**Density of states near the Fermi level, mean nearest-neighbour distance and formation energy for a set of crystals that contain barium**

The table below lists the density of states near the Fermi level, mean nearest-neighbour distance and formation energy of 7 crystals that contain barium, all calculated at the PBEsol level with GPAW.

```
crystal           structure  DOS within 0.2 eV of the Fermi level (states/eV per atom)  mean nearest-neighbour distance (Å)  formation energy (eV/atom)
BaTiS3     cubic perovskite                                                       0.25                                 2.58                      −1.709
Ba2RuPbO6            P4/mmm                                                       0.21                                 2.19                      −1.760
BaRu2As2             I4/mmm                                                       0.35                                 2.62                      −0.674
Ba2Cu2SbP             P-6m2                                                       0.22                                 2.78                      −0.698
BaNi2AsP               I4mm                                                       0.75                                 2.47                      −0.757
Ba2HfNbO6            P4/mmm                                                       0.23                                 2.22                      −3.160
Ba2TaSnO6            P4/mmm                                                       0.07                                 2.21                      −2.627
```

In most cases, the crystal with the larger mean nearest-neighbour distance of a given pair is also the one with the higher formation energy. Compare Ba2HfNbO6 with Ba2RuPbO6. With 2.22 Å against 2.19 Å, Ba2HfNbO6 has a larger mean nearest-neighbour distance, yet its formation energy of −3.160 eV/atom is lower than the −1.760 eV/atom of Ba2RuPbO6. For the other crystals the mean formation energy is −0.960 eV/atom, while for the 3 that contain oxygen it is −2.516 eV/atom. The formation energy ranges from −3.160 eV/atom for Ba2HfNbO6 to −0.674 eV/atom for BaRu2As2.